**Calculated elastic constant C13, minimum optical phonon frequency and elastic constant C11 of crystals that contain tellurium**

The following entries cover 9 crystals that contain tellurium. Their elastic constant C13, minimum optical phonon frequency and elastic constant C11 are calculated values, obtained with PET-OMat-S in UPET 0.3.1.

```
crystal,C13 (GPa),min. optical phonon at Γ (cm⁻¹),C11 (GPa)
Zn7Te5Se2 (R3m),24,22.42,78.5
Zn2HgTe2S (P3m1),28,23.04,64.2
NaLiAg2Te2 (P-3m1),12,26.94,55.3
Na6SiTe (P-6m2),6,30.54,28.8
Ga2TeS (R-3m),44,41.53,66.8
CdSn2Te2Se (P3m1),15,41.70,49.0
Sc2TeSe (R-3m),53,113.27,107.4
SmLuTe2 (R-3m),56,54.01,88.8
InCuTe2 (R-3m),45,44.02,75.2
```

In this table the highest minimum optical phonon frequency belongs to Sc2TeSe (113.27 cm⁻¹) and the lowest to Zn7Te5Se2 (22.42 cm⁻¹). A higher elastic constant C13 generally goes with a higher minimum optical phonon frequency in this table, with some exceptions. Compared with Na6SiTe, Zn7Te5Se2 has the higher elastic constant C13 (24 GPa against 6 GPa) and yet the lower minimum optical phonon frequency (22.42 cm⁻¹ against 30.54 cm⁻¹). Zn2HgTe2S and CdSn2Te2Se also depart from the tendency: Zn2HgTe2S has the higher elastic constant C13 (28 GPa against 15 GPa), yet its minimum optical phonon frequency of 23.04 cm⁻¹ is lower than the 41.70 cm⁻¹ of CdSn2Te2Se.